Results for crystals of space group P4_2/mnm: lattice parameter c and elastic constant C12

Using LAMMPS with rigid-ion Morse, we computed lattice parameter c and elastic constant C12 for 7 crystals of space group P4_2/mnm. The values follow. Only the mean atomic mass is not a calculated quantity, as it is set by the formula.

```
crystal	c (Å)	C12 (GPa)	mean atomic mass (u)
MgO	3.327	100.72	20.2
ZnO	3.259	121.38	40.7
SiO2	2.743	127.17	20.0
TiO2	3.005	160.38	26.6
GeO2	2.880	183.95	34.9
SnO2	3.169	188.06	50.2
ZrO2	3.246	248.17	41.1
```

With 248.17 GPa, ZrO2 tops the table in elastic constant C12. At the bottom is MgO, with 100.72 GPa. A higher elastic constant C12 mostly goes with a higher mean atomic mass. One case against the tendency is TiO2 versus ZnO: elastic constant C12 160.38 GPa against 121.38 GPa, but mean atomic mass 26.6 u against 40.7 u, so the mean atomic mass of TiO2 is lower. Down the group, the elastic constant C12 rises at each step: SiO2 127.17 GPa, GeO2 183.95 GPa, SnO2 188.06 GPa.